## Band gaps of crystals with the half-Heusler structure

This entry collects band gaps of 8 crystals with the half-Heusler structure. We calculated everything with LDA, using Elk. The crystal structures were relaxed beforehand with r2SCAN. The mean atomic mass is not a calculated result. It follows directly from the formula. With LDA, calculated band gaps usually come out smaller than the measured values.

```json
[
  {"crystal": "TiPtSi", "band gap (eV)": 0.87, "mean atomic mass (u)": 90.3},
  {"crystal": "NbGaPt", "band gap (eV)": 0.45, "mean atomic mass (u)": 119.2},
  {"crystal": "TiPtSn", "band gap (eV)": 0.77, "mean atomic mass (u)": 120.6},
  {"crystal": "NbInPt", "band gap (eV)": 0.47, "mean atomic mass (u)": 134.3},
  {"crystal": "TaAlPt", "band gap (eV)": 0.50, "mean atomic mass (u)": 134.3},
  {"crystal": "TaGaPt", "band gap (eV)": 0.92, "mean atomic mass (u)": 148.6},
  {"crystal": "TaInPt", "band gap (eV)": 0.94, "mean atomic mass (u)": 163.6},
  {"crystal": "TaTlPt", "band gap (eV)": 0.99, "mean atomic mass (u)": 193.5}
]
```

TaTlPt comes out with the largest band gap, 0.99 eV. The smallest band gap belongs to NbGaPt, at 0.45 eV. On the whole, crystals with a higher mean atomic mass also have a larger band gap, though not every pair follows this. Compare NbInPt with TiPtSi: mean atomic mass is 134.3 u and 90.3 u, band gap is 0.47 eV and 0.87 eV. So NbInPt has the higher mean atomic mass but the smaller band gap. In the series TaAlPt 0.50 eV, TaGaPt 0.92 eV, TaInPt 0.94 eV, TaTlPt 0.99 eV, one element moves down its group and the band gap increases at every step.